Calculated minimum direct gaps of crystals of space group I-4 that contain nitrogen

Calculations with PBEsol in Quantum ESPRESSO gave the minimum direct gaps shown here for 12 crystals of space group I-4 that contain nitrogen. Mean atomic mass: obtained from the formula, not computed.

```
crystal     minimum direct gap (eV)  mean atomic mass (u)
ZnCdC4S4N4                    3.676                    29
YGa2InN4                      1.602                    50
Li3AgH8N4                     2.105                    12
SnC5N8                        1.240                    21
GaNO4                         5.019                    25
YGaIn2N4                      1.241                    56
Mg2SiGeN4                     3.499                    26
Si5CN8                        2.468                    19
SiC5N8                        3.118                    14
ScGaIn2N4                     1.565                    50
Y2AlGaN4                      2.729                    41
TiSi5N8                       2.732                    21
```

SnC5N8 has the smallest minimum direct gap in the table, at 1.240 eV. The largest minimum direct gap, 5.019 eV, is found for GaNO4. The data give no consistent trend of minimum direct gap with mean atomic mass. Averaged over the 3 crystals that contain indium, the minimum direct gap is 1.469 eV. Over the others it is 2.954 eV.